### Computed mean nearest-neighbour distance and surface energy of selected films with (110) faces

The table lists the mean nearest-neighbour distance and surface energy of 11 films with (110) faces, calculated with rigid-ion Morse in LAMMPS 22 Jul 2025.

```
crystal,crystal structure,film,mean nearest-neighbour distance (Å),surface energy (J/m²)
Li2SiO3(110),Cmc2_1,9.2 Å,1.674,1.8
Sc2Si2O7(110),C2/m,10.1 Å,1.691,1.2
ZrSiO4(110),I4_1/amd,7.0 Å,1.695,2.3
GeO2(110),rutile,6.3 Å,1.789,1.8
Li2O(110),antifluorite,11.5 Å,1.979,0.9
SnO2(110),rutile,6.7 Å,1.982,1.8
Mg4ZnO5(110),I4/m,9.4 Å,2.046,1.6
MgO(110),rock salt,7.5 Å,2.060,2.0
MgZn4O5(110),I4/mmm,6.4 Å,2.076,1.0
MnO(110),rock salt,4.7 Å,2.176,1.8
CaO(110),rock salt,8.6 Å,2.350,1.5
```

No clear relation between surface energy and mean nearest-neighbour distance is apparent in this table. The smallest mean nearest-neighbour distance in the table is that of Li2SiO3(110) (1.674 Å), and the largest mean nearest-neighbour distance is that of CaO(110) (2.350 Å).